Transverse speed of sound and maximum zone-centre phonon frequency without LO shift for a set of crystals that contain arsenic

This table contains calculated values of transverse speed of sound and maximum zone-centre phonon frequency without LO shift for 19 crystals that contain arsenic. All calculations were done in the unnamed plane-wave code using PBEsol.

```
crystal        structure  transverse speed of sound (km/s)  max. phonon at Γ, no LO shift (cm⁻¹)
K4CdAsP              R3m                              1.83                                 334.0
PtSbAs             P2_13                              2.65                                 239.1
GaInAsN           Pmc2_1                              2.60                                 571.0
Al6SbAsP4             Cm                              3.69                                 435.0
In3AsPN             P3m1                              2.16                                 485.8
Al2Ga4Sb3As3        P3m1                              2.61                                 328.3
Nb3AsP2               C2                              3.93                                 403.0
Ga3InSb2As2         P3m1                              2.35                                 246.4
In6AsPN4            P3m1                              2.42                                 533.7
GaInSbAs             R3m                              2.26                                 239.7
GaIn2As2P          I-4m2                              2.49                                 311.8
Mo6As5P            P-62m                              3.68                                 375.0
Al2In4AsP5          Pmm2                              2.86                                 413.4
AlGa3Bi2As2           Cm                              2.16                                 340.8
AlGaIn2AsP3           Cm                              2.94                                 420.2
CdSnAsP       I2_12_12_1                              2.24                                 317.5
AlIn5As3N3          P3m1                              2.31                                 524.3
CaBiAsO6            P312                              2.89                                 639.1
Ga7Sb6As             R3m                              2.39                                 246.4
```

The values show no clear connection between maximum zone-centre phonon frequency without LO shift and transverse speed of sound. The transverse speed of sound ranges from 1.83 km/s for K4CdAsP to 3.93 km/s for Nb3AsP2.